# Computed formation energy and mean nearest-neighbour distance across a set of crystals of space group Pm

All values of formation energy and mean nearest-neighbour distance in this table come from PBE+D3(BJ) calculations performed with GPAW on 12 crystals of space group Pm.

| crystal | formation energy (eV/atom) | mean nearest-neighbour distance (Å) |
|---|---|---|
| ZnSnO2 | -1.1744 | 2.07 |
| TiWMo2Se8 | -0.6300 | 2.54 |
| ZrHfTeSeS2 | -1.3824 | 2.61 |
| W3MoS8 | -0.7956 | 2.41 |
| AlB7P2N6 | -0.6115 | 1.59 |
| Bi2Sb2Te2Se3S | -0.2701 | 2.85 |
| TiReSe2S2 | -0.7296 | 2.43 |
| ZrSn3Se5S3 | -0.6707 | 2.62 |
| W3MoTe5Se3 | -0.2736 | 2.63 |
| GaInTe2 | -0.2861 | 2.65 |
| TaPtAs2Cl2 | -0.4504 | 2.49 |
| W4Te7Se | -0.1236 | 2.72 |

Among these crystals, W4Te7Se has the highest formation energy, -0.1236 eV/atom, and ZrHfTeSeS2 the lowest formation energy, -1.3824 eV/atom. In most cases, a higher formation energy goes together with a larger mean nearest-neighbour distance. An exception is AlB7P2N6: its formation energy (-0.6115 eV/atom) is higher than that of ZrHfTeSeS2 (-1.3824 eV/atom), yet its mean nearest-neighbour distance, 1.59 Å, is smaller than that of ZrHfTeSeS2 (2.61 Å).